Calculations with PBE in GPAW 26.7.0 were carried out for 12 crystals that contain magnesium, and the resulting density of states near the Fermi level and density are collected below.

| crystal | structure | DOS within 0.2 eV of the Fermi level (states/eV per atom) | density (g/cm³) |
|---|---|---|---|
| MgNiBi | half-Heusler | 0.502 | 7.89 |
| MgTl2C2 | P-3m1 | 0.321 | 8.75 |
| Mg2Zn | I4/mmm | 0.328 | 3.21 |
| Y4MgScRh2 | R-3m | 0.913 | 5.59 |
| MgZn | CsCl type | 0.329 | 4.14 |
| LaMgAlAu | F-43m | 0.437 | 6.91 |
| MgAl2GeC | P3m1 | 0.206 | 3.43 |
| MgMnGe | P4/nmm | 0.565 | 5.12 |
| MgCu2N2 | P-3m1 | 0.684 | 5.57 |
| MgAg4Ge | P-6m2 | 0.285 | 8.07 |
| MgAlAg2 | Heusler | 0.214 | 6.40 |
| MgCd2 | cubic Laves | 0.306 | 6.10 |

- Of the crystals listed, Y4MgScRh2 has the highest density of states near the Fermi level, at 0.913 states/eV per atom, and MgAl2GeC the lowest, at 0.206 states/eV per atom.
- Within this set, the density of states near the Fermi level cannot be inferred from the density, as no clear relation between them is seen.
- The 3 crystals that contain aluminium have a mean density of states near the Fermi level of 0.286 states/eV per atom, the others one of 0.470 states/eV per atom.